## Data for point defects in crystals that contain lead: gap between filled and empty levels, defect formation energy and outward shift of the neighbours

Listed here are the gap between filled and empty levels, defect formation energy and outward shift of the neighbours of 11 point defects in crystals that contain lead, each value calculated with LDA in CP2K.

| crystal | crystal structure | defect | gap between filled and empty levels (eV) | defect formation energy (eV) | mean outward shift of neighbours (Å) |
|---|---|---|---|---|---|
| CdPbSeS | R3m | S-on-Se antisite, cell of 28 atoms | 0.5 | −0.3 | −0.07 |
| Pb6Te2Se3S | P3m1 | S-on-Se antisite (site 1 of 3), cell of 48 atoms | 0.2 | −0.1 | −0.05 |
| Pb6SeS5 | P-3m1 | Se-on-S antisite (site 2 of 3), cell of 36 atoms | 0.1 | 0.2 | 0.06 |
| CdPb3Te2Se2 | R-3m | Te-on-Se antisite, cell of 32 atoms | 0.3 | 0.4 | 0.09 |
| PbTe | rock salt | Pb vacancy, cell of 31 atoms | 0.0 | 1.3 | −0.01 |
| Pb5TeS4 | I4/m | Pb vacancy (next to 4 S and 2 Te), cell of 29 atoms | 0.0 | 1.6 | 0.01 |
| Pb2TeSe | C2/m | Pb-on-Te antisite (site 2 of 2), cell of 24 atoms | 0.0 | 1.9 | −0.08 |
| PbSnS2 | Amm2 | S vacancy (5-fold site), cell of 23 atoms | 0.0 | 2.2 | −0.11 |
| PbS | rock salt | S vacancy, cell of 53 atoms | 0.0 | 2.3 | −0.07 |
| Pb2SeS | R-3m | Pb-on-Se antisite, cell of 28 atoms | 0.0 | 2.6 | 0.04 |
| Cs2CdPbF6 | Fm-3m | Cs vacancy, cell of 39 atoms | 0.0 | 4.6 | 0.20 |

I find that a higher defect formation energy usually goes with a smaller gap between filled and empty levels here. One deviation concerns the Te-on-Se antisite in CdPb3Te2Se2 and the S-on-Se antisite in Pb6Te2Se3S: with 0.4 eV against −0.1 eV, the Te-on-Se antisite in CdPb3Te2Se2 has the higher defect formation energy, yet its gap between filled and empty levels, 0.3 eV, is larger than the 0.2 eV of the S-on-Se antisite in Pb6Te2Se3S. I split the table into the 6 crystals that contain selenium and the others. The mean defect formation energy is 0.8 eV for the first group and 2.4 eV for the second.

For the neutral defects listed, the energies are relative to the pure elements, with which atoms are exchanged.